Calculated electronic permittivity, formation energy, bulk modulus and Debye temperature for crystals of three elements

The electronic permittivity, formation energy, bulk modulus and Debye temperature given below were computed for 8 crystals of three elements at the PBEsol level, with VASP used for all runs.

```json
[
  {"crystal": "KLi2Sb", "structure": "Heusler", "electronic relative permittivity": 8.29, "formation energy (eV/atom)": -0.5174, "bulk modulus (GPa)": 26, "elastic Debye temperature (K)": 262},
  {"crystal": "LiInS2", "structure": "I4_1/amd", "electronic relative permittivity": 7.94, "formation energy (eV/atom)": -0.8943, "bulk modulus (GPa)": 54, "elastic Debye temperature (K)": 368},
  {"crystal": "Si5CN8", "structure": "F-43m", "electronic relative permittivity": 5.61, "formation energy (eV/atom)": -0.7338, "bulk modulus (GPa)": 314, "elastic Debye temperature (K)": 1224},
  {"crystal": "YGaO3", "structure": "R3c", "electronic relative permittivity": 4.52, "formation energy (eV/atom)": -2.8007, "bulk modulus (GPa)": 146, "elastic Debye temperature (K)": 498},
  {"crystal": "HfGeO4", "structure": "P2/c", "electronic relative permittivity": 4.20, "formation energy (eV/atom)": -2.6199, "bulk modulus (GPa)": 183, "elastic Debye temperature (K)": 410},
  {"crystal": "KLi3I4", "structure": "Pm-3m", "electronic relative permittivity": 3.78, "formation energy (eV/atom)": -1.3385, "bulk modulus (GPa)": 18, "elastic Debye temperature (K)": 173},
  {"crystal": "Rb3LiI4", "structure": "Pm-3m", "electronic relative permittivity": 3.05, "formation energy (eV/atom)": -1.4802, "bulk modulus (GPa)": 12, "elastic Debye temperature (K)": 119},
  {"crystal": "SrPbF4", "structure": "P4/mmm", "electronic relative permittivity": 2.83, "formation energy (eV/atom)": -3.1653, "bulk modulus (GPa)": 75, "elastic Debye temperature (K)": 282}
]
```

On the whole, Debye temperature increases along with bulk modulus: where the bulk modulus is higher, the Debye temperature is usually higher too. Exceptions exist, such as HfGeO4 compared with YGaO3. The bulk modulus of HfGeO4 (183 GPa) is higher than that of YGaO3 (146 GPa), but its Debye temperature (410 K) is lower than 498 K.